None of the values in this table are measured. The density of states near the Fermi level, density and volume per atom of these 14 crystals of space group P6_3/mmc come from PBEsol calculations carried out in VASP. One column is not a result of the calculations at all: the mean atomic mass is given by the formula.

<table>
<tr><th>crystal</th><th>DOS within 0.2 eV of the Fermi level (states/eV per atom)</th><th>mean atomic mass (u)</th><th>density (g/cm³)</th><th>volume per atom (Å³)</th></tr>
<tr><td>PdGe</td><td>0.6</td><td>89.53</td><td>7.5</td><td>19.8</td></tr>
<tr><td>CoPdSi</td><td>0.6</td><td>64.48</td><td>8.9</td><td>12.0</td></tr>
<tr><td>CoGe</td><td>0.9</td><td>65.78</td><td>6.9</td><td>15.9</td></tr>
<tr><td>Pt2Sn3</td><td>0.3</td><td>149.26</td><td>11.6</td><td>21.4</td></tr>
<tr><td>PdSb</td><td>0.7</td><td>114.09</td><td>7.9</td><td>24.1</td></tr>
<tr><td>Mg3Pb</td><td>0.4</td><td>70.03</td><td>5.0</td><td>23.3</td></tr>
<tr><td>Zr2VC</td><td>1.0</td><td>61.35</td><td>6.4</td><td>15.9</td></tr>
<tr><td>Ti2S</td><td>0.7</td><td>42.60</td><td>4.6</td><td>15.5</td></tr>
<tr><td>InHgS2</td><td>0.3</td><td>94.88</td><td>7.5</td><td>21.0</td></tr>
<tr><td>Au2Bi</td><td>0.4</td><td>200.97</td><td>15.7</td><td>21.2</td></tr>
<tr><td>Hf2SnC</td><td>0.4</td><td>121.93</td><td>12.0</td><td>16.9</td></tr>
<tr><td>MgReN2</td><td>0.7</td><td>59.63</td><td>10.2</td><td>9.7</td></tr>
<tr><td>GaAu2</td><td>0.3</td><td>154.55</td><td>15.4</td><td>16.7</td></tr>
<tr><td>Hf2ZnC</td><td>0.6</td><td>108.59</td><td>11.3</td><td>15.9</td></tr>
</table>

A higher mean atomic mass usually goes with a larger volume per atom in this table. This is a tendency, and it has exceptions. The tendency does not hold everywhere. Take GaAu2 and Mg3Pb: GaAu2 has the higher mean atomic mass, 154.55 u against 70.03 u, but its volume per atom of 16.7 Å³ is smaller than the 23.3 Å³ of Mg3Pb. Another pair that goes against the trend is Au2Bi and PdSb. The mean atomic mass of Au2Bi is higher, 200.97 u versus 114.09 u, but its volume per atom of 21.2 Å³ is smaller than the 24.1 Å³ of PdSb.